### Table of defect formation energy and maximum gap near the Fermi level across gallium vacancies

This memo covers 9 gallium vacancies. Their defect formation energy and maximum gap near the Fermi level come from PBEsol calculations run in Quantum ESPRESSO and are given in the table that follows.

| crystal | crystal structure | defect | defect formation energy (eV) | max. gap near the Fermi level (eV) |
|---|---|---|---|---|
| Al2Ga2InN5 | Cm | Ga vacancy (site 2 of 2), cell of 29 atoms | 7.43 | 1.1 |
| GaInAsP | I2_12_12_1 | Ga vacancy, cell of 31 atoms | 3.49 | 0.3 |
| AlGa2InO6 | R3 | Ga vacancy (site 2 of 2), cell of 39 atoms | 9.48 | 2.6 |
| Ga3InAs2P2 | Pmm2 | Ga vacancy (next to 2 As and 2 P), +1% biaxial strain in the (001) plane, cell of 31 atoms | 3.72 | 0.5 |
| GaAlP2 | Cm | Ga vacancy (site 2 of 2), cell of 31 atoms | 4.65 | 1.2 |
| Al2GaInP4 | P3m1 | Ga vacancy, cell of 31 atoms | 4.17 | 1.0 |
| MgGa2O4 | Imma | Ga vacancy (4-fold site), cell of 27 atoms | 9.88 | 2.1 |
| ScAl2GaO6 | R3 | Ga vacancy, cell of 39 atoms | 8.74 | 4.4 |
| Ga2AsP | R3m | Ga vacancy (next to 1 As and 3 P), cell of 27 atoms | 3.96 | 1.0 |

In most rows, a larger maximum gap near the Fermi level is paired with a higher defect formation energy. Treat this as a tendency, not a rule. When the Ga vacancy in ScAl2GaO6 and the Ga vacancy in MgGa2O4 are compared, the tendency is reversed: the Ga vacancy in ScAl2GaO6 has the larger maximum gap near the Fermi level, 4.4 eV against 2.1 eV, yet its defect formation energy is lower, 8.74 eV against 9.88 eV. The defect formation energy spans a range from 3.49 eV for the Ga vacancy in GaInAsP up to 9.88 eV for the Ga vacancy in MgGa2O4. We consider neutral defects only, and the energies assume atoms are exchanged with the pure elements.